Here are 9 films with (001) faces, and for each one we've got the mean nearest-neighbour distance and surface energy, computed with PET-OMat-S using UPET 0.3.1.

| crystal | crystal structure | film | mean nearest-neighbour distance (Å) | surface energy (J/m²) |
|---|---|---|---|---|
| TiGe2O6(001) | C2/c | 10.5 Å | 1.786 | 1.1 |
| ScSb(001) | rock salt | 8.8 Å | 2.898 | 0.5 |
| TiMo2Si6(001) | C222 | 19.5 Å | 2.515 | 1.8 |
| TiGe2(001) | Fddd | 8.7 Å | 2.608 | 1.3 |
| HfTi4N5(001) | I4/m | 6.5 Å | 2.086 | 1.1 |
| MoSi2(001) | I4/mmm | 3.9 Å | 2.511 | 2.2 |
| Ta2WSi6(001) | C222 | 19.6 Å | 2.558 | 1.9 |
| Ag4WO4(001) | I4/mmm | 9.7 Å | 2.125 | 0.3 |
| PtMo(001) | Pmma | 9.8 Å | 2.722 | 2.0 |

Between mean nearest-neighbour distance and surface energy there's no clear relation in this table.